Here are 8 crystals that contain titanium, each with its shear modulus and maximum zone-centre phonon frequency without LO shift as calculated with PBE in SIESTA.

| crystal | structure | shear modulus (GPa) | max. phonon at Γ, no LO shift (cm⁻¹) |
|---|---|---|---|
| Sc3TiN4 | Pm-3m | 169.6 | 557.17 |
| TiWO4 | Cmmm | 106.3 | 662.02 |
| TiAlIrRu | P4mm | 95.5 | 400.82 |
| Ti4TeSe3 | P-6m2 | 67.4 | 254.89 |
| Ti2Al3 | R-3m | 54.8 | 348.49 |
| TiSi | Cmmm | 45.8 | 362.57 |
| TiZn | CsCl type | 38.7 | 238.39 |
| TiSnSe4 | Imma | 16.7 | 274.51 |

Crystals with a higher shear modulus tend to have a higher maximum zone-centre phonon frequency without LO shift as well. Ti4TeSe3 and TiSi go against this. Ti4TeSe3 has the higher shear modulus (67.4 GPa against 45.8 GPa), yet its maximum zone-centre phonon frequency without LO shift is lower (254.89 cm⁻¹ against 362.57 cm⁻¹).